## Computed density and mean nearest-neighbour distance of selected crystals that contain arsenic

We computed the density and mean nearest-neighbour distance of 19 crystals that contain arsenic with PET-OMAD-S in UPET 0.3.1. The values are listed below. Unlike the other columns, the mean atomic mass does not come from the calculations but simply from the formula.

```
crystal        structure  density (g/cm³)  mean atomic mass (u)  mean nearest-neighbour distance (Å)
In4SbAsP2             Pm              5.3                  89.7                                 2.59
Ta3As5              Pmmm             11.5                 114.7                                 2.71
InSb2AsTe4Se2       Imm2              6.7                 110.2                                 2.91
Zr2AsN            P4/mmm              7.0                  67.8                                 2.52
LaLuBiAs             R3m              8.6                 149.4                                 2.98
AlIn5As6            P3m1              5.3                  87.6                                 2.59
Al2Ga2Sb3As         Fmm2              4.8                  79.2                                 2.54
Sr3AlAs3            Cmce              4.4                  73.5                                 2.75
WAs2              I4/mmm             10.1                 111.2                                 2.65
NaBeAs          P6_3/mmc              3.2                  35.6                                 2.51
CsZr2As2          I4/mmm              5.1                  93.0                                 2.93
Al5GaIn2As6N2         Cm              4.6                  57.0                                 2.21
In7SbAs6             R3m              5.6                  98.2                                 2.65
NaZn4As3          P4/mmm              5.3                  63.7                                 2.62
Ca4BiAs             I4mm              4.2                  74.0                                 3.07
Al2In2As3P          Fmm2              4.5                  67.4                                 2.46
Al3AsN2             P3m1              3.7                  30.6                                 1.99
KPbAs           P6_3/mmc              5.1                 107.1                                 3.16
AlGaAsP             Pmm2              3.9                  50.7                                 2.40
```

Looking down the table, one sees that the mean nearest-neighbour distance mostly follows the mean atomic mass: crystals with a higher mean atomic mass usually have a larger mean nearest-neighbour distance. A comparison of WAs2 with Ca4BiAs runs against this tendency: WAs2 has a higher mean atomic mass (111.2 u against 74.0 u), and yet its mean nearest-neighbour distance, 2.65 Å, is smaller than the 3.07 Å of Ca4BiAs. Among the crystals in the table, KPbAs has the largest mean nearest-neighbour distance (3.16 Å) and Al3AsN2 has the smallest mean nearest-neighbour distance (1.99 Å).